## Results for crystals with the half-Heusler structure: band gap and effective electron mass

Calculations with PBEsol in FLEUR MaX-R8.1 gave the band gap and effective electron mass of 8 crystals with the half-Heusler structure, which are listed in the table. Structure relaxation had been done earlier with r2SCAN. The mean atomic masses were derived from the formulas alone.

<table>
<tr><th>crystal</th><th>mean atomic mass (u)</th><th>band gap (eV)</th><th>electron mass (mₑ)</th></tr>
<tr><td>TaIrGe</td><td>148.6</td><td>0.9</td><td>0.267</td></tr>
<tr><td>ZrCoBi</td><td>119.7</td><td>1.0</td><td>1.655</td></tr>
<tr><td>ZrGaAu</td><td>119.3</td><td>0.6</td><td>0.370</td></tr>
<tr><td>HfPdGe</td><td>119.2</td><td>0.6</td><td>0.634</td></tr>
<tr><td>ZrAlAu</td><td>105.1</td><td>0.5</td><td>0.308</td></tr>
<tr><td>TiGaAu</td><td>104.9</td><td>0.6</td><td>0.698</td></tr>
<tr><td>TiRhAs</td><td>75.2</td><td>0.8</td><td>0.615</td></tr>
<tr><td>NaSrP</td><td>47.2</td><td>1.5</td><td>0.205</td></tr>
</table>

The largest band gap in the table belonged to NaSrP (1.5 eV), the smallest to ZrAlAu (0.5 eV). The effective electron mass and the band gap showed no evident connection across these crystals. The 3 crystals that contain gold had a mean band gap of 0.6 eV. The others had a mean of 1.0 eV.

Measured band gaps are usually larger than those calculated with PBEsol.